Bismuth-doped crystals: calculated substitution energy, distance to the site's neighbours and change in volume per atom

For this exercise we took 11 bismuth-doped crystals and calculated their substitution energy, distance to the site's neighbours and change in volume per atom with PET-OMAD-S+D3(BJ), using UPET 0.3.1. The results are in the table.

| crystal | crystal structure | defect | substitution energy (eV) | mean distance to neighbours (Å) | change in volume (%) |
|---|---|---|---|---|---|
| SnO2 | Cmmm | Bi-doped, +1% biaxial strain in the (110) plane, cell of 24 atoms | 2.7 | 2.1830 | 1.50 |
| Si7Ge2C3 | Cm | Bi-doped, cell of 36 atoms | 1.9 | 2.5780 | 1.78 |
| MoTeSe | P-3m1 | Bi-doped, cell of 24 atoms | 1.6 | 2.8070 | 1.68 |
| Sb4Te3Se3 | P-1 | Bi-doped, cell of 30 atoms | 1.2 | 3.0425 | 0.79 |
| Ba2TiSnO6 | Amm2 | Bi-doped, cell of 40 atoms | 7.3 | 2.1710 | 3.61 |
| Mg3Zn2O5 | I4/mmm | Bi-doped, cell of 50 atoms | 6.6 | 2.2933 | 3.88 |
| Sb2Te2Se | C2/m | Bi-doped, cell of 30 atoms | 0.8 | 3.0774 | -0.32 |
| MgGeP2 | I-42d | Bi-doped, cell of 32 atoms | 1.6 | 2.6023 | 2.43 |
| WTeSe | P-6m2 | Bi-doped, cell of 24 atoms | 1.8 | 2.8024 | 1.92 |
| SiC | R3m | Bi-doped, cell of 40 atoms | 5.4 | 2.1203 | 3.17 |
| WMoS4 | P-6m2 | Bi-doped, cell of 24 atoms | 6.3 | 2.6258 | 4.98 |

The change in volume per atom was largest for Bi-doped WMoS4 at 4.98 % and smallest for Bi-doped Sb2Te2Se at -0.32 %. When we sorted the crystals by change in volume per atom, the substitution energy mostly rose along with it: where the change in volume per atom was larger, the substitution energy was usually higher too. The trend did not hold for every pair. Bi-doped MgGeP2 had the larger change in volume per atom (2.43 % against 1.50 %), yet its substitution energy (1.6 eV) was lower than that of Bi-doped SnO2 (2.7 eV). Bi-doped WMoS4 was also an exception: its change in volume per atom was larger than that of Bi-doped Ba2TiSnO6 (4.98 % against 3.61 %), yet its substitution energy was lower (6.3 eV against 7.3 eV). Among the crystals, 4 contain selenium. Their mean change in volume per atom was 1.02 %, while the others had a mean change in volume per atom of 3.05 %. The defect energies were for neutral defects, with atoms exchanged with the pure elements.